## Films with (001) faces, calculated density of states near the Fermi level, surface energy and work function

The following density of states near the Fermi level, surface energy and work function values were obtained from CP2K 2026.2 calculations with PBE. The set comprised 14 films with (001) faces.

```
crystal,crystal structure,film,DOS within 0.2 eV of the Fermi level (states/eV per atom),surface energy (J/m²),work function (eV)
NiAsSe(001),P2_13,11.8 Å,0.503,0.469,4.905
V2B3(001),Cmcm,8.9 Å,0.448,3.686,4.841
Zr(001),fcc,4.5 Å,1.452,1.287,4.110
TiSi2(001),Fddd,12.8 Å,0.584,1.926,3.654
ZrTi4N5(001),I4/m,6.5 Å,0.460,1.198,2.745
W2Si3Ge(001),Imma,4.0 Å,1.002,2.004,4.659
MoSiGe(001),Cmcm,9.3 Å,0.600,1.842,4.260
PtBi2(001),Pa-3,3.4 Å,0.504,0.628,4.824
V2WGe6(001),C222,6.6 Å,1.201,1.420,4.362
NiB(001),Cmcm,8.9 Å,0.320,2.526,5.199
Pd(001),fcc,9.9 Å,2.170,1.543,4.846
CoWP(001),Pnma,6.7 Å,0.683,2.506,4.269
Hf5CN4(001),I4/m,9.1 Å,0.283,1.613,2.374
HfN(001),rock salt,20.4 Å,0.318,1.525,2.191
```

The density of states near the Fermi level ranged from 0.283 states/eV per atom for Hf5CN4(001) to 2.170 states/eV per atom for Pd(001). The density of states near the Fermi level did not follow the work function in any evident way.

A mean density of states near the Fermi level of 0.354 states/eV per atom was found for the 3 crystals that contain nitrogen, compared with 0.861 states/eV per atom for the remainder. PtBi2(001) and Pd(001) had nearly the same work function (4.824 eV and 4.846 eV) but clearly different density of states near the Fermi level: 0.504 states/eV per atom against 2.170 states/eV per atom.